The density and mean nearest-neighbour distance listed here for 13 crystals that contain aluminium are calculated values (CHGNet 0.3.0+D3(BJ), the chgnet package). The mean atomic mass is taken from the formula, not computed.

```
crystal	density (g/cm³)	mean atomic mass (u)	mean nearest-neighbour distance (Å)
GaAlSb2 (R3m)	4.96	85	2.64
AlInAs2 (R3m)	4.82	73	2.49
Al4SbAs3 (P-43m)	3.97	57	2.47
AlBiO3 (R3c)	8.57	57	1.99
AlInP2 (P-4m2)	3.81	51	2.40
AlGa6InP8 (Pm)	4.06	50	2.36
AlCuS2 (Pmn2_1)	3.57	39	2.21
AlGa2N3 (P3m1)	5.20	35	1.92
GaAlN2 (P4/mmm)	5.81	31	2.07
AlGaO3 (C2/m)	4.71	29	1.81
ScAlN2 (R-3m)	4.32	25	2.10
ScAl3N4 (P-43m)	3.34	23	1.93
AlN (zinc blende)	3.26	20	1.89
```

A higher mean atomic mass generally goes with a larger mean nearest-neighbour distance here, though not in every case. An exception: AlBiO3 has a higher mean atomic mass than AlCuS2 (57 u against 39 u), yet its mean nearest-neighbour distance is smaller (1.99 Å against 2.21 Å). The mean nearest-neighbour distance is largest for GaAlSb2 (2.64 Å) and smallest for AlGaO3 (1.81 Å).